**Calculated mean nearest-neighbour distance and Fermi velocity for crystals that contain indium**

Table lists 9 crystals that contain indium with mean nearest-neighbour distance and Fermi velocity, calculated with LDA in SIESTA.

\begin{tabular}{lrr}
\hline
crystal & mean nearest-neighbour distance (Å) & mean Fermi velocity (×10⁵ m/s) \\
\hline
In3Ag (I4/mmm) & 3.1300 & 13.1 \\
In2CuAg (P-6m2) & 2.7495 & 10.1 \\
Li2InPt (F-43m) & 2.7039 & 9.1 \\
InCuSn (Cm) & 2.6528 & 11.4 \\
In2CuAu (P-3m1) & 2.6309 & 10.5 \\
InIrP (half-Heusler) & 2.6081 & 5.8 \\
V2In (I4/mmm) & 2.5863 & 3.5 \\
InBBi2 (R3m) & 2.5253 & 6.9 \\
InHgO (P4/mmm) & 2.3740 & 7.8 \\
\hline
\end{tabular}

Of all entries, In3Ag has the largest mean nearest-neighbour distance and InHgO the smallest (3.1300 Å and 2.3740 Å). Where the mean nearest-neighbour distance is larger, the Fermi velocity is mostly higher too.

Counterexample: mean nearest-neighbour distance of In2CuAg is larger than that of InCuSn (2.7495 Å, 2.6528 Å), yet the Fermi velocity of In2CuAg is lower (10.1 ×10⁵ m/s, 11.4 ×10⁵ m/s). Pair In2CuAu/InIrP. Mean nearest-neighbour distance: 2.6309 Å/2.6081 Å, nearly equal. Fermi velocity: 10.5 ×10⁵ m/s/5.8 ×10⁵ m/s, clearly apart.